Point defects in crystals that contain copper and their calculated change in volume per atom, density of states near the Fermi level and distance to the site's neighbours

We have now completed HSE06 calculations in the unnamed code for 14 point defects in crystals that contain copper, and the table below gives the resulting change in volume per atom, density of states near the Fermi level and distance to the site's neighbours for each of them.

```
crystal,crystal structure,defect,change in volume (%),DOS within 0.4 eV of the Fermi level (states/eV per atom),mean distance to neighbours (Å)
YMgCu,P-62m,16.7% Lu,-0.74,0.663,3.17
Ti2CuSb3,P-4m2,"Sn-doped, cell of 24 atoms",0.34,0.463,2.90
Ti2Cu,I4/mmm,"Zr-doped, cell of 27 atoms",1.60,0.387,2.88
AlCu,C2/m,5% Hg,1.28,0.187,2.76
Cu3Pd,Cu3Au type,3.7% Au,1.36,0.241,2.69
Cu2GeS3,Imm2,"Bi-doped, cell of 30 atoms",3.25,0.235,2.65
Cu2GeSe2S,Imm2,"Sb-doped, cell of 30 atoms",1.98,0.227,2.64
Cu3Pt,Cu3Au type,"Pd-doped, cell of 32 atoms",0.05,0.274,2.63
Cu,fcc,12.5% V,5.10,0.289,2.61
Al2Cu,I4/mcm,6.25% Ir,0.45,0.317,2.55
Al3Cu2,P-3m1,"Ga-doped, cell of 30 atoms",0.20,0.217,2.52
BaCu6As2,P4/mmm,"P-doped, cell of 36 atoms",-0.61,0.167,2.35
Ca2CuO3,Immm,"S-doped, cell of 30 atoms",6.89,0.103,2.19
CaCu2O3,Pmmn,8.33% H,0.44,0.178,1.60
```

Among these crystals, S-doped Ca2CuO3 has the largest change in volume per atom, at 6.89 %, while YMgCu with 16.7% Lu has the smallest, at -0.74 %. We see no clear relation between the change in volume per atom and the density of states near the Fermi level in this table.